For 12 crystals of two elements, the mean nearest-neighbour distance, formation energy, longitudinal speed of sound and transverse speed of sound given here were computed at the r2SCAN level using VASP 6.6.1.

```
crystal	structure	mean nearest-neighbour distance (Å)	formation energy (eV/atom)	longitudinal speed of sound (km/s)	transverse speed of sound (km/s)
AlN	NiAs type	2.03	-1.3553	11.532	7.11
LaIn3	Cu3Au type	3.37	-0.5978	3.605	2.05
GaP	wurtzite	2.36	-0.5111	6.329	3.75
Nb3Pt	Pm-3n	2.66	-0.4651	5.425	2.79
CaAl2	cubic Laves	2.99	-0.3596	7.074	4.37
Ta2Co	I4/mcm	2.56	-0.1842	4.756	2.30
ZrCo2	cubic Laves	2.56	-0.1593	6.109	3.26
HgS	rock salt	2.76	-0.0453	3.280	1.31
SiGe	P3m1	2.39	0.0231	6.540	3.99
AuPt	R-3m	2.83	0.0260	3.704	1.53
Cd3Ni	Cu3Au type	2.92	0.1001	3.756	1.76
WSe3	P6/mmm	2.46	0.1540	4.447	2.46
```

Of all entries, AlN shows the highest transverse speed of sound (7.11 km/s). At the other end stands HgS, with 1.31 km/s. Taken as a whole, the entries with a higher transverse speed of sound also show a higher longitudinal speed of sound in most cases. One departure concerns LaIn3 and AuPt. The transverse speed of sound is 2.05 km/s for LaIn3 and 1.53 km/s for AuPt, while the longitudinal speed of sound is 3.605 km/s and 3.704 km/s respectively, so the longitudinal speed of sound of LaIn3 is lower despite the higher transverse speed of sound.